# Calculated minimum direct gap, mean nearest-neighbour distance and density for crystals that contain oxygen

We report the minimum direct gap, mean nearest-neighbour distance and density of 12 crystals that contain oxygen. All values were computed with HSE06 in the unnamed code.

```
crystal	minimum direct gap (eV)	mean nearest-neighbour distance (Å)	density (g/cm³)
SiO2 (P4_12_12)	7.40	1.61	2.195
CO2 (I-42d)	10.42	1.38	3.228
Ca2SnO4 (Pbam)	4.61	2.15	4.792
Mg2GeSnO6 (R3)	5.26	1.95	5.348
Ba2ZrO4 (I4/mmm)	4.81	2.25	6.068
SrBiAsO6 (P312)	3.50	1.95	6.100
Ca2PtO4 (Pbam)	3.26	2.11	6.441
Ga2O3 (Pbcn)	4.49	1.93	6.649
GaBiTeO6 (P312)	3.83	1.98	7.232
NiPbO2 (Cmcm)	2.64	1.95	7.350
LaTaO4 (Cmc2_1)	5.19	2.02	7.758
CdO (rock salt)	2.26	2.35	8.185
```

In most cases, the crystals with a higher density have a smaller minimum direct gap. LaTaO4 and SrBiAsO6 run against this trend. LaTaO4 has the higher density (7.758 g/cm³ against 6.100 g/cm³). Yet its minimum direct gap is larger (5.19 eV against 3.50 eV). The density reaches its maximum of 8.185 g/cm³ for CdO. Its minimum, 2.195 g/cm³, belongs to SiO2.